Values of gap between filled and empty levels and maximum atomic spin moment for 10 point defects in crystals that contain nitrogen follow. They were calculated with r2SCAN in VASP. All calculations used structures relaxed earlier with PBEsol.

```
crystal      crystal structure                                   defect  gap between filled and empty levels (eV)  max. spin moment of an atom (μB)
NaNO3                     R-3c               Si-doped, cell of 30 atoms                                     0.117                              0.25
MgGeN2                    R-3m  far pair of C dopants, cell of 28 atoms                                     0.000                              0.24
LiNO3                     R-3c              N vacancy, cell of 39 atoms                                     1.767                              0.37
LiSiNO                  Pca2_1               Mn-doped, cell of 32 atoms                                     1.339                              3.94
Al3B5N8                     Cm                S-doped, cell of 32 atoms                                     0.818                              0.23
Cs2LiIrC6N6              Fm-3m             Cs vacancy, cell of 31 atoms                                     0.000                              0.25
GaInN2                     R3m             Ga vacancy, cell of 27 atoms                                     0.394                              0.49
MgSiN2                   I-42d                                   25% Al                                     0.000                              0.16
Si3Ge3N8                   P-6                                  6.25% C                                     1.312                              0.39
Si3N4                   P6_3/m               Sb-doped, cell of 28 atoms                                     0.077                              0.22
```

At 3.94 μB, the maximum atomic spin moment of Mn-doped LiSiNO is the largest maximum atomic spin moment in the table. At 0.16 μB, that of MgSiN2 with 25% Al is the smallest maximum atomic spin moment. Maximum atomic spin moment and gap between filled and empty levels tend to rise together. The Cs vacancy in Cs2LiIrC6N6 is an exception: its maximum atomic spin moment is larger than that of S-doped Al3B5N8 (0.25 μB against 0.23 μB), yet its gap between filled and empty levels is smaller (0.000 eV against 0.818 eV). For the 3 crystals that contain oxygen, the maximum atomic spin moment averages 1.52 μB. The remaining crystals average 0.28 μB.